Density of states near the Fermi level and work function of films with (101) faces, calculated

Scope: 7 films with (101) faces. Quantities: density of states near the Fermi level and work function. All were calculated with AM05 in SIESTA. Geometry relaxation was done with a different method, PBE, before these calculations.

| crystal | crystal structure | film | DOS within 0.2 eV of the Fermi level (states/eV per atom) | work function (eV) |
|---|---|---|---|---|
| WSi2(101) | I4/mmm | 14.9 Å | 0.371 | 4.92 |
| BaMn2As2(101) | I4/mmm | 11.2 Å | 0.652 | 3.48 |
| Cu3SO2(101) | – | 8 Å, S at the surface | 0.489 | 5.32 |
| NbNiSi(101) | P4_2/mmc | 6.6 Å | 1.048 | 3.14 |
| Cu3SeO2(101) | – | 8 Å, Se at the surface | 0.503 | 4.97 |
| CuO(101) | – | 8 Å, O at the surface | 0.700 | 5.36 |
| NiRu(101) | P4/mmm | 12.7 Å | 1.572 | 4.97 |

Knowing the work function of a crystal in this table does not help predict its density of states near the Fermi level.